Crystals that contain nickel: calculated density of states near the Fermi level and volume per atom

Using VASP 6.6.1 at the PBE level, we have calculated the density of states near the Fermi level and volume per atom of 9 crystals that contain nickel. The results are collected in the table below.

```
crystal,DOS within 0.2 eV of the Fermi level (states/eV per atom),volume per atom (Å³)
CoNiGe (P3m1),0.8,11.76
LaNi2Si2 (I4/mmm),0.8,16.43
ZrNiP (P-62m),0.7,14.41
Co2NiS4 (C2/m),0.6,14.15
TiNiSi4 (Amm2),0.6,13.53
NiAg2O2 (R-3m),0.5,12.38
Al3NiAg (R3m),0.5,15.38
NiAg2Sn (Pm),0.4,17.49
AlNiBN (P4/nmm),0.2,9.53
```

NiAg2Sn shows the largest volume per atom of the set (17.49 Å³). At the other end lies AlNiBN, with 9.53 Å³. Comparison of the volume per atom with the density of states near the Fermi level reveals no consistent trend across these crystals.